Table of formation energy and band gap, crystals of space group Pm that contain nitrogen

The table below lists the formation energy and band gap of 14 crystals of space group Pm that contain nitrogen, calculated with PBEsol in Quantum ESPRESSO. The mean atomic mass listed in the table is not a calculated result. It follows directly from the chemical formula.

```
crystal      formation energy (eV/atom)  mean atomic mass (u)  band gap (eV)
ZrHf2BCN                         −1.211                    81          0.000
Sc2Al3Ga3N8                      −1.176                    31          2.819
ZrHf3SiCN2                       −1.143                    87          0.000
YScGa2N4                         −1.070                    41          1.712
ScAl3Ga4N8                       −1.048                    32          2.717
NaLi3ScNbN4                      −0.952                    24          0.716
Al3P2N                           −0.689                    26          0.433
Rb2Se2SN2O3                      −0.478                    44          1.063
NbWCN                            −0.427                    76          0.000
SiGeSnN4                         −0.352                    39          1.719
Cs2Rb2IN                         −0.221                    96          0.000
AlGa7Sb2N6                       −0.196                    53          0.000
Ga2In2As3N                       −0.099                    76          0.000
Ge2SnN4                          −0.014                    46          1.117
```

The mean band gap is 1.991 eV among the 4 crystals that contain scandium and 0.433 eV among those that do not. On the whole, the mean atomic mass is lower where the band gap is larger, though the tendency is not strict. Comparing YScGa2N4 with Al3P2N gives a counterexample. The band gap is larger for YScGa2N4 (1.712 eV against 0.433 eV), while the mean atomic mass is higher (41 u against 26 u). The comparison of SiGeSnN4 with NaLi3ScNbN4 gives one more exception. SiGeSnN4 has the larger band gap (1.719 eV, against 0.716 eV for NaLi3ScNbN4), while its mean atomic mass of 39 u is nonetheless higher than the 24 u found for NaLi3ScNbN4.